Crystals of space group P4/mmm: calculated formation energy and volume per atom

The table lists the formation energy and volume per atom of 11 crystals of space group P4/mmm, as calculated with PBEsol in VASP.

| crystal | formation energy (eV/atom) | volume per atom (Å³) |
|---|---|---|
| Mg4PbBi2P2 | −0.1579 | 27.194 |
| Fe6CoNi5 | −0.0338 | 10.770 |
| Mg2TiSnO6 | −2.0917 | 11.877 |
| MoTeO6 | −1.3727 | 13.585 |
| ZnAlFe2Co4 | −0.1636 | 11.063 |
| Ba2LaAu3O6 | −1.6154 | 17.585 |
| Al2Pt9Ge | −0.5808 | 14.659 |
| Ta3Al5 | −0.2279 | 16.045 |
| LuAl2BiO6 | −2.6801 | 10.184 |
| Al2CuIr | −0.5829 | 13.150 |
| Ti2VSi | −0.4602 | 14.212 |

Knowing the formation energy of a crystal in this table gives no clear indication of its volume per atom. Among these crystals, the volume per atom of Mg4PbBi2P2 is the largest, at 27.194 Å³. That of LuAl2BiO6 is the smallest, at 10.184 Å³.

It should be borne in mind that such calculations do not establish whether every one of these crystals can be made. Some are known only on paper.